# Point defects in crystals that contain oxygen, gap between filled and empty levels and maximum atomic spin moment

Below are 12 point defects in crystals that contain oxygen with their gap between filled and empty levels and maximum atomic spin moment. I computed every value in the unnamed code at the HSE06 level. All structures come from an earlier relaxation with r2SCAN, and I used them as they were.

```
crystal      crystal structure                                   defect  gap between filled and empty levels (eV)  max. spin moment of an atom (μB)
CaTiGeO5                  C2/c               Ta-doped, cell of 32 atoms                                       0.9                             0.536
BaO2                    I4/mmm  far pair of B dopants, cell of 24 atoms                                       0.5                             0.081
HfO2                    P2_1/c                                   25% Cd                                       0.0                             0.572
GeBi2O5                 Cmc2_1         F interstitial, cell of 33 atoms                                       1.0                             0.299
ScNbO4                    P2/c               Sn-doped, cell of 48 atoms                                       0.3                             0.362
MgZnO2                    P3m1                N-doped, cell of 36 atoms                                       2.1                             0.550
GeO2                      Pbcn                B-doped, cell of 24 atoms                                       1.9                             0.628
PbO2                      Pbcn               Ga-doped, cell of 24 atoms                                       0.6                             0.501
Ba3MgTaNbO9               P3m1        Nb interstitial, cell of 31 atoms                                       1.1                             1.353
Nb2O5                     Pbam               Sn-doped, cell of 28 atoms                                       2.1                             0.717
VS2O8                       R3                F-doped, cell of 33 atoms                                       1.7                             1.517
Ta2NiO6               P4_2/mnm               Al-doped, cell of 36 atoms                                       0.0                             1.742
```

The maximum atomic spin moment and the gap between filled and empty levels appear unrelated in this set of crystals.